**Crystals of space group P2_1/c: band gaps**

We calculated the band gaps of 9 crystals of space group P2_1/c with PBE, using FLEUR MaX-R8.1, and collected the results in the table. Before these calculations, the structures had been relaxed with a different method, PBEsol. The mean atomic mass is not a calculated result. It follows directly from the formula.

```
crystal  mean atomic mass (u)  band gap (eV)
SiGeO4                  27.45            3.0
GeSnO4                  42.56            1.0
HfSiO4                  45.10            3.2
TiMoN                   52.61            0.0
FeAsS                   54.28            0.8
RuOsP4                  69.20            0.7
CoCuTe4                105.48            0.0
MgPdTe4                106.85            0.0
RuSbTe                 116.81            0.7
```

Crystals with a larger band gap mostly have a lower mean atomic mass. Not every pair follows this. For RuSbTe and TiMoN the band gap is 0.7 eV and 0.0 eV, and the mean atomic mass is 116.81 u and 52.61 u, so RuSbTe has the larger band gap but the higher mean atomic mass.